**Films with (11-20) faces: work function, density of states near the Fermi level and surface energy**

The work function, density of states near the Fermi level and surface energy given here for 13 films with (11-20) faces are computed values. They come from PBEsol calculations carried out with Quantum ESPRESSO 7.5.

```
crystal            crystal structure    film  work function (eV)  DOS within 0.2 eV of the Fermi level (states/eV per atom)  surface energy (J/m²)
Be2GaCo4Ge(11-20)               R-3m   5.8 Å                 5.0                                                        0.9                    2.4
NiPdSi(11-20)                   P3m1   7.9 Å                 5.0                                                        0.6                    1.6
WP(11-20)                    WC type   9.6 Å                 4.8                                                        0.7                    2.7
Al3NiCu(11-20)                  P3m1   8.1 Å                 4.7                                                        0.3                    1.6
CoPd(11-20)                     R-3m   5.3 Å                 4.6                                                        1.2                    2.1
Ag(11-20)                       R-3m   7.1 Å                 4.3                                                        0.3                    1.2
Al(11-20)                        hcp  11.4 Å                 4.1                                                        0.5                    1.1
TaSiC2(11-20)                   P3m1   9.6 Å                 4.0                                                        0.3                    2.1
NbN(11-20)                 NiAs type   8.9 Å                 4.0                                                        0.4                    2.9
HfNbCN(11-20)                   P3m1   6.2 Å                 3.9                                                        0.6                    3.3
ZrBeB(11-20)                   P-6m2   8.5 Å                 3.8                                                        0.5                    3.1
TiO(11-20)                   WC type   7.0 Å                 3.8                                                        0.9                    2.4
La2CCl(11-20)                   R-3m   7.6 Å                 2.4                                                        0.7                    1.0
```

Work function and surface energy show no clear relation in this table. Averaged over the 3 crystals that contain carbon, the work function is 3.4 eV. Averaged over the rest, it is 4.4 eV.